# Computed ionisation energy and electron affinity of sheets that contain boron

Each row is one of 11 sheets that contain boron. The columns hold ionisation energy and electron affinity. The values come from PBEsol calculations run in VASP.

| crystal | ionisation energy (eV) | electron affinity (eV) |
|---|---|---|
| BAs | 4.964 | 4.22 |
| B2AsN | 5.190 | 4.05 |
| B2SbN | 4.517 | 4.44 |
| AlB3P2N2 | 5.289 | 3.75 |
| B6P5N | 5.194 | 3.98 |
| BP | 5.167 | 4.30 |
| BSb | 4.565 | 4.25 |
| AlBP2 | 5.309 | 3.67 |
| Al3BP4 | 5.359 | 3.94 |
| B6PN5 | 5.344 | 2.13 |
| AlB2N3 | 5.507 | 1.61 |

The ionisation energy ranges from 4.517 eV for B2SbN to 5.507 eV for AlB2N3. Where the electron affinity is larger, the ionisation energy is usually lower. Al3BP4 and AlBP2 are one exception to this. The electron affinity of Al3BP4 is larger (3.94 eV against 3.67 eV). Its ionisation energy is higher (5.359 eV against 5.309 eV). The mean ionisation energy is 5.366 eV for the 4 crystals that contain aluminium. For the remaining crystals it is 4.992 eV.